This table covers 6 films with (100) faces that contain tin. For each crystal it gives electron affinity and band gap, as calculated with PBEsol in GPAW.

```
crystal	crystal structure	film	electron affinity (eV)	band gap (eV)
VSnO4(100)	Cmmm	6.5 Å	6.17	0.4
SnSiO4(100)	Pmn2_1	8.9 Å	5.88	0.5
HfSnS4(100)	P2_1	18.6 Å	5.85	0.6
SiGeSn(100)	Ima2	8.2 Å, H-capped	3.61	0.9
Si2Sn(100)	Imma	6.1 Å, H-capped	3.73	0.9
SnO2(100)	P4_2/mnm	9.5 Å	6.48	1.6
```

The band gap does not follow the electron affinity in any clear way here.